**Crystals that contain boron: net spin moments per atom**

We have now calculated the net spin moments per atom for 15 crystals that contain boron, using r2SCAN in VASP, and the results are collected in the table. For the geometry, we relied on structures relaxed earlier with PBE+U. We did not calculate the mean atomic mass. It is simply worked out from the formula.

```
crystal      structure  mean atomic mass (u)  net moment per atom (μB)
FeB4O7            Cmcm                  17.6                     0.000
Ca2NiB6O12         R-3                  18.8                     0.095
Mg3MnB2O8       Pmc2_1                  19.8                     0.214
NiB2O4F           P3_2                  20.4                     0.241
Na4FeB2O6         Pnnm                  20.4                     0.308
MgCrBO4           Ccc2                  21.6                     0.000
SrFeB3O7          Cmme                  24.0                     0.000
Ca3Co3B4O12         R3                  24.2                     0.136
MnFe2B2O6         Pnnm                  25.8                     0.000
BaCrB3O7          Cmme                  27.8                     0.250
GaNiBO4           Pnma                  29.0                     0.000
Sr2CrB2O7      P-42_1m                  30.1                     0.166
Ni4B3SbO10          Cm                  30.5                     0.000
NiAg3B2O6       P2_1/c                  41.7                     0.183
VPbBO4            Cmce                  47.6                     0.286
```

The mean atomic mass and the net spin moment per atom don't seem to be connected in any clear way here. SrFeB3O7 and Ca3Co3B4O12 have almost the same mean atomic mass (24.0 u and 24.2 u), but their net spin moment per atom differs clearly, 0.000 μB against 0.136 μB.